# Computed surface energy and band gap for a set of films with (100) faces that contain oxygen

This table contains 14 films with (100) faces that contain oxygen. Their surface energy and band gap were not taken from experiment but calculated with LDA in the unnamed code.

| crystal | crystal structure | film | surface energy (J/m²) | band gap (eV) |
|---|---|---|---|---|
| HfO2(100) | P4_2/nmc | 8.9 Å | 1.8 | 3.3 |
| SiO2(100) | rutile | 8.4 Å | 1.6 | 4.8 |
| TiIrO4(100) | Cmmm | 6.4 Å | 1.5 | 0.0 |
| CeO2(100) | I4_1/amd | 6.4 Å | 0.8 | 1.7 |
| Co3Pd2PtO6(100) | C2/m | 19.0 Å | 2.5 | 0.0 |
| ZrTi3O8(100) | Cmmm | 9.7 Å | 1.1 | 1.6 |
| Bi2SeO2(100) | I4/mmm | 3.9 Å | 0.6 | 1.5 |
| BaBiClO2(100) | Cmcm | 11.6 Å | 1.0 | 1.8 |
| Sr2ZrTiO6(100) | I4/m | 8.3 Å | 1.3 | 3.0 |
| YBiTeO2(100) | I4mm | 5.8 Å | 1.2 | 0.0 |
| MnO2(100) | Pnma | 9.0 Å | 1.3 | 0.0 |
| V2CuO6(100) | P-1 | 13.3 Å | 0.7 | 0.0 |
| Li2FeNiO4(100) | I-4m2 | 5.9 Å | 0.8 | 0.0 |
| TiVO4(100) | Cmmm | 9.6 Å | 1.0 | 0.0 |

At the upper end of the range of surface energy lies Co3Pd2PtO6(100) with 2.5 J/m². At the lower end lies Bi2SeO2(100) with 0.6 J/m². In this table, the surface energy does not follow the band gap in any clear way.